**Crystals that contain nitrogen and their effective electron mass and volume per atom**

For 9 crystals that contain nitrogen, we compute the effective electron mass and volume per atom with LDA, using VASP, and collect the results in the table below. We obtain the mean atomic mass from the formula, not from the calculations.

| crystal | mean atomic mass (u) | electron mass (mₑ) | volume per atom (Å³) |
|---|---|---|---|
| AlIn5N6 (P31m) | 57.09 | 0.060 | 14.17 |
| GeSn5N8 (I-4) | 55.59 | 0.089 | 13.77 |
| LiZnN (P-43m) | 28.78 | 0.192 | 9.61 |
| YSc3In2N6 (C2/m) | 44.79 | 0.289 | 11.95 |
| GaB2PN2 (P3m1) | 25.06 | 0.403 | 9.49 |
| Al5InN6 (P4/mmm) | 27.81 | 0.406 | 8.98 |
| P3N5 (Imm2) | 20.37 | 0.856 | 9.10 |
| ZrSiN2O (Cc) | 32.66 | 2.323 | 15.10 |
| Zr5SiN8 (I-4) | 42.59 | 2.684 | 12.71 |

At 15.10 Å³, the volume per atom of ZrSiN2O is the largest volume per atom in the table. The smallest volume per atom belongs to Al5InN6, with 8.98 Å³. Most crystals follow one pattern here: the larger the volume per atom, the higher the mean atomic mass. The trend breaks for ZrSiN2O and GeSn5N8. Although the volume per atom of ZrSiN2O is larger (15.10 Å³, compared with 13.77 Å³ for GeSn5N8), the mean atomic mass of ZrSiN2O is lower (32.66 u, compared with 55.59 u).